None of the numbers in this table were measured. They are the Young's modulus, elastic constant C13 and density of 14 crystals of space group R3m, computed with SevenNet-l3i5 in SevenNet.

```
crystal      Young's modulus (GPa)  C13 (GPa)  density (g/cm³)
VMoC                           173     180.36             7.38
TaNb3Co8                       195     167.90            10.09
Co4Ni2Rh                       217     128.92             9.41
Y2ScInN4                       228     102.28             6.02
Si4SnC5                        284      97.18             4.17
NbSi7C8                        262      92.17             3.66
B5SbAs4                        154      64.38             5.37
TiBiO3                         101      55.30             7.66
Mg2Zn5SeS6                      65      39.97             3.57
Al5Sb4As                        48      37.23             3.99
TiZnCS                          44      33.94             3.73
GaInP2                          88      31.83             4.34
MgZn4Te2Se3                     51      29.07             4.82
Li3SbTe3S                       14       6.99             3.34
```

There is a general tendency in the table for a higher Young's modulus to go along with a higher elastic constant C13. Compare Si4SnC5 and VMoC: the Young's modulus is higher for Si4SnC5 (284 GPa, against 173 GPa), while the elastic constant C13 is lower (97.18 GPa, against 180.36 GPa).

It is worth keeping in mind that such calculations cannot tell whether every one of these crystals can be produced. Some of them are known only from theory.